## Table: effective electron mass and minimum direct gap for crystals of three elements

The following table gives the effective electron mass and minimum direct gap of 12 crystals of three elements. Every value in it was calculated with LDA in FLEUR. These values rest on structures that had already been relaxed, using r2SCAN rather than the present method.

```
crystal  structure  electron mass (mₑ)  minimum direct gap (eV)
HfCdN2    I4_1/amd                0.20                    1.534
NaTaN2        R-3m                0.60                    1.803
HfGeO4       P-4m2                0.26                    1.181
NaNbN2        R-3m                0.61                    1.288
Hf3SnO8      Pm-3m                0.27                    0.300
LiCuCl2       R-3m                0.37                    1.992
AlGa5N6         R3                0.20                    2.280
GaTlS2      I4/mcm                0.30                    0.552
Ba2NCl        R-3m                0.57                    0.939
ScInN2      Pmn2_1                0.34                    1.591
Mg2NCl        R-3m                0.24                    2.411
BaWS4       I4_1/a                0.94                    1.482
```

Knowing the effective electron mass of a crystal in this table tells us little about its minimum direct gap.